Minimum direct gap and effective electron mass of crystals that contain nitrogen

For each of 11 crystals that contain nitrogen, the workflow calculated the minimum direct gap and effective electron mass with vdW-DF, using SIESTA 5.4.2. The results are collected in the following table.

| crystal | minimum direct gap (eV) | electron mass (mₑ) |
|---|---|---|
| Ti2CN4 (P-3m1) | 1.4 | 1.197 |
| Hf2CN4 (P-3m1) | 2.8 | 0.992 |
| Zr2CN4 (P-3m1) | 2.3 | 0.781 |
| Sc3AlInN5 (Cm) | 1.7 | 0.528 |
| Sc3AlGaN5 (Cm) | 1.6 | 0.426 |
| AlB3N4 (P-43m) | 4.0 | 0.418 |
| ScBN2 (Pmma) | 1.4 | 0.373 |
| YSc3AlN5 (Cm) | 1.4 | 0.303 |
| ZnSiN2 (R3m) | 0.7 | 0.215 |
| YScIn2N4 (Fmmm) | 1.1 | 0.166 |
| B2PN (P-6m2) | 0.7 | 0.161 |

As a broad tendency, the crystals with a larger minimum direct gap are also the ones with a larger effective electron mass, though not in every case. One exception is AlB3N4 compared with Ti2CN4. Although the minimum direct gap of AlB3N4 is larger, at 4.0 eV against 1.4 eV, its effective electron mass of 0.418 mₑ is smaller than the 1.197 mₑ of Ti2CN4. If the crystals that contain carbon are taken separately, their 3 values of effective electron mass average 0.990 mₑ, whereas the others average 0.324 mₑ. With one element stepping down its group through Ti2CN4 1.197 mₑ, Zr2CN4 0.781 mₑ, Hf2CN4 0.992 mₑ, the effective electron mass follows no single direction.

Calculations of this kind do not show whether all of these crystals can be made, and some of them exist only on paper.